The longitudinal speed of sound, Poisson's ratio and band gap shown below were computed for 10 crystals of space group Cm that contain arsenic using PBEsol in the unnamed plane-wave code.

```
crystal      longitudinal speed of sound (km/s)  Poisson's ratio  band gap (eV)
Ga3In3SbAs5                               4.227           0.2771            0.0
Ga2In2Sb3As                               3.869           0.2784            0.0
In4SbAsP2                                 4.154           0.2964            0.0
Ga3BAs3N                                  5.157           0.2716            0.0
Al2BSb2As                                 5.270           0.2539            0.3
In4AsP3                                   4.583           0.2923            0.3
B4SbAsP2                                  8.158           0.1566            0.5
B4AsP3                                   10.047           0.1395            0.9
Ga4AsP3                                   5.752           0.2415            1.3
Al4AsP3                                   7.219           0.2745            1.3
```

Crystals with a higher longitudinal speed of sound tend to have a lower Poisson's ratio. Not every pair follows this pattern. Although Al4AsP3 has a higher longitudinal speed of sound than Al2BSb2As, 7.219 km/s versus 5.270 km/s, its Poisson's ratio of 0.2745 is higher than that of Al2BSb2As, which is 0.2539. The 4 crystals that contain boron have a mean Poisson's ratio of 0.2054, compared with 0.2767 for the rest. As a rule, band gaps from PBEsol come out smaller than the measured values.